### Computed bulk modulus and band gap for a set of crystals of space group Fm-3m that contain oxygen

Every value in the table below is a calculated one: the unnamed code was used with r2SCAN to obtain the bulk modulus and band gap of 10 crystals of space group Fm-3m that contain oxygen.

| crystal | bulk modulus (GPa) | band gap (eV) |
|---|---|---|
| Ba2LiReO6 | 94.31 | 2.3 |
| Sr2LiReO6 | 105.12 | 2.1 |
| Ca2LiReO6 | 114.41 | 2.0 |
| Ba2ScSbO6 | 153.82 | 4.2 |
| BaLaZr2O6 | 168.77 | 0.0 |
| Ba2ZrTaO6 | 177.03 | 0.0 |
| Ba2TaAlO6 | 178.10 | 4.1 |
| BaLaTi2O6 | 191.50 | 0.0 |
| Sr2TiGeO6 | 193.72 | 3.2 |
| KLaTi2O6 | 196.70 | 2.2 |

At one end of the range is KLaTi2O6, whose bulk modulus is highest in the table at 196.70 GPa, and at the other end is Ba2LiReO6, whose bulk modulus is lowest, at 94.31 GPa. In this table the bulk modulus and the band gap show no clear relation to each other. Taking the mean bulk modulus of the 3 crystals that contain rhenium gives 104.61 GPa, and the same mean for all the others gives 179.95 GPa. The bulk modulus of BaLaTi2O6, 191.50 GPa, is close to the 193.72 GPa of Sr2TiGeO6, but the two crystals are clearly apart in band gap, with 0.0 eV and 3.2 eV. It should be kept in mind that these calculations cannot show whether each crystal can be made. Some exist only on paper.